Mean nearest-neighbour distance and minimum direct gap of crystals that contain thallium: calculated values

The following table covers 11 crystals that contain thallium. The mean nearest-neighbour distance and minimum direct gap given there were calculated in VASP 6.6.1 with r2SCAN.

| crystal | structure | mean nearest-neighbour distance (Å) | minimum direct gap (eV) |
|---|---|---|---|
| TlGeI3 | cubic perovskite | 3.15 | 0.34 |
| TlCuO | P4_322 | 2.07 | 0.75 |
| AlGaTlP3 | P3m1 | 2.40 | 0.90 |
| MgTlBi | P4/nmm | 3.12 | 0.99 |
| InTlSe2 | R3m | 2.91 | 1.00 |
| KTl2AsO4 | I-42m | 2.09 | 1.30 |
| TlPbI2Br | Pmmm | 3.26 | 1.82 |
| Tl2PtCl6 | Fm-3m | 2.58 | 1.85 |
| Tl3AsO3 | R3m | 2.13 | 2.24 |
| Tl3Br2Cl | P-6m2 | 3.28 | 2.43 |
| TiTl2F6 | P-3m1 | 2.11 | 4.14 |

- The minimum direct gap is largest for TiTl2F6 and smallest for TlGeI3, at 4.14 eV and 0.34 eV.
- The mean nearest-neighbour distance does not follow the minimum direct gap in any clear way here.
- Although the minimum direct gap of TlPbI2Br and that of Tl2PtCl6 are almost equal, at 1.82 eV and 1.85 eV, their mean nearest-neighbour distance differs clearly: 3.26 Å against 2.58 Å.

The calculations do not establish that all of these crystals can be made. Some of them have so far been described only on paper.